### Table of mean nearest-neighbour distance, maximum zone-centre phonon frequency without LO shift and minimum direct gap for crystals that contain gallium

The data set covers 14 crystals that contain gallium. For each of them the mean nearest-neighbour distance, maximum zone-centre phonon frequency without LO shift and minimum direct gap were calculated in the unnamed code with r2SCAN, and the results are listed in the table.

| crystal | structure | mean nearest-neighbour distance (Å) | max. phonon at Γ, no LO shift (cm⁻¹) | minimum direct gap (eV) |
|---|---|---|---|---|
| YGa2BN4 | P3m1 | 1.84 | 1183.9 | 2.1 |
| Al5GaN6 | P31m | 1.89 | 737.5 | 4.4 |
| GaBP2 | P-4m2 | 2.11 | 681.6 | 1.0 |
| Ga2InN3 | Imm2 | 1.98 | 665.2 | 1.1 |
| Sc3GaO6 | R-3 | 2.02 | 662.5 | 4.9 |
| Ga2In3N5 | Imm2 | 2.02 | 659.2 | 0.5 |
| YGaO3 | R32 | 2.06 | 649.6 | 4.0 |
| Sc2GaIn2N5 | R-3m | 2.24 | 645.6 | 2.2 |
| GaInN2 | R-3m | 2.19 | 592.5 | 1.2 |
| Lu5Y2GaN8 | P4/mmm | 2.31 | 590.5 | 0.5 |
| AlGa2In2P5 | R3m | 2.40 | 445.9 | 1.3 |
| Al2Ga2InAs5 | Imm2 | 2.48 | 383.8 | 1.2 |
| ZnGaAgSe3 | Cm | 2.45 | 266.3 | 0.6 |
| Zn2GaCuTe4 | I-42m | 2.60 | 200.5 | 1.1 |

The maximum zone-centre phonon frequency without LO shift is highest for YGa2BN4, with 1183.9 cm⁻¹, and lowest for Zn2GaCuTe4, with 200.5 cm⁻¹. In general, the mean nearest-neighbour distance runs against the maximum zone-centre phonon frequency without LO shift: where the maximum zone-centre phonon frequency without LO shift is higher, the mean nearest-neighbour distance is usually smaller.

Set against Ga2In3N5, GaBP2 breaks the pattern: with 681.6 cm⁻¹ its maximum zone-centre phonon frequency without LO shift is higher than the 659.2 cm⁻¹ of Ga2In3N5, but with 2.11 Å its mean nearest-neighbour distance is larger than the 2.02 Å of Ga2In3N5. For the 3 crystals that contain yttrium, the mean maximum zone-centre phonon frequency without LO shift comes to 808.0 cm⁻¹, against 540.1 cm⁻¹ for the other entries.